This table holds calculated band gap and electron affinity for 14 films with (001) faces that contain oxygen. The method was HSE06@PBE, and the program GPAW. The crystal structures had been relaxed beforehand with a different method, PBEsol.

| crystal | crystal structure | film | band gap (eV) | electron affinity (eV) |
|---|---|---|---|---|
| YNbO4(001) | P2/c | 5.3 Å | 6.08 | 2.4 |
| AlHO2(001) | Pa-3 | 9.5 Å | 6.00 | 2.3 |
| CaSeO4(001) | I4_1/a | 8.7 Å | 5.57 | 3.4 |
| LuNbO4(001) | P2/c | 7.8 Å | 5.56 | 2.9 |
| Ta2ZnO6(001) | C2 | 5.8 Å | 5.50 | 1.8 |
| NbAlO4(001) | C2/m | 18.5 Å | 5.28 | 2.9 |
| ZrO2(001) | rutile | 8.1 Å | 4.97 | 1.4 |
| TaAlO4(001) | P2/c | 9.8 Å | 4.87 | 3.1 |
| Li2HIO(001) | Pnma | 9.7 Å | 4.78 | 1.7 |
| LiGaO2(001) | P4_12_12 | 8.0 Å | 4.37 | 3.3 |
| HfO2(001) | P4_2/mnm | 4.8 Å | 4.11 | 1.9 |
| MoPbO4(001) | I4_1/a | 9.0 Å | 3.76 | 3.9 |
| Sr2PdO3(001) | – | 13 Å, Sr at the surface | 2.10 | 2.0 |
| Ca3Mo3Se4O8(001) | – | 8 Å, Se at the surface | 2.08 | 4.1 |

The largest electron affinity in the table is that of Ca3Mo3Se4O8(001), at 4.1 eV, and the smallest is that of ZrO2(001), at 1.4 eV. A plot of the electron affinity against the band gap for these crystals would show no clear trend.